## Calculated distance to the site's neighbours and density of states near the Fermi level for point defects in crystals that contain zirconium

Take 19 point defects in crystals that contain zirconium. Their distance to the site's neighbours and density of states near the Fermi level were worked out with PBE+D3(BJ) in VASP 6.6.1, and that is what the table shows.

| crystal | crystal structure | defect | mean distance to neighbours (Å) | DOS within 0.4 eV of the Fermi level (states/eV per atom) |
|---|---|---|---|---|
| ZrTiSe2S2 | P-3m1 | Bi-doped, cell of 24 atoms | 3.08 | 0.4 |
| ZrWSe2S2 | P3m1 | 25% Cl | 2.62 | 0.3 |
| ZrSnTeSe3 | P3m1 | Sb-doped, cell of 24 atoms | 2.78 | 0.2 |
| ZrTiSe4 | P2/m | 25% Bi, −1.5% biaxial strain in the (100) plane | 3.00 | 0.5 |
| ZrHfTe3Se | P3m1 | As-doped, cell of 36 atoms | 2.63 | 0.3 |
| ZrSnTe2S2 | P3m1 | Ta-doped, cell of 24 atoms | 2.48 | 0.4 |
| Zr2Pt3Se8S2 | P-3m1 | Br-doped, cell of 45 atoms | 2.84 | 0.2 |
| ZrNbTeS3 | P3m1 | Sc-doped, cell of 24 atoms | 2.46 | 0.7 |
| Zr2Te3Se | P3m1 | 25% Nb | 2.81 | 0.6 |
| ZrSnSe4 | P2/m | Nb-doped, cell of 24 atoms | 2.60 | 0.3 |
| ZrHfTiSe6 | P3m1 | Nb-doped, cell of 36 atoms | 2.61 | 0.3 |
| Zr2AlAsTe2 | P-4m2 | 12.5% Ge | 2.78 | 0.3 |
| ZrHfBr3Cl3 | P31m | 11.1% Se | 2.55 | 0.2 |
| ZrTeSe | P-3m1 | N-doped, cell of 24 atoms | 2.07 | 0.3 |
| Zr2Hf3Te5S5 | P3m1 | 6.67% I | 2.96 | 0.3 |
| ZrTe2 | CdI2 type | 25% I, +1% biaxial strain in the (0001) plane | 2.97 | 0.5 |
| ZrSnSe2S2 | P2/m | 12.5% Cl, +3% biaxial strain in the (100) plane | 2.82 | 0.2 |
| ZrTaSe4 | C2/c | 16.7% Al | 2.55 | 0.4 |
| ZrTiTe3Se | Pm | 16.7% Sb | 2.89 | 0.5 |

- Of all the crystals here, the distance to the site's neighbours is largest for Bi-doped ZrTiSe2S2 (3.08 Å) and smallest for N-doped ZrTeSe (2.07 Å).
- In this table the density of states near the Fermi level and the distance to the site's neighbours don't show any clear relation to each other.
- The 4 crystals that contain titanium have a mean distance to the site's neighbours of 2.90 Å, while the others average 2.66 Å.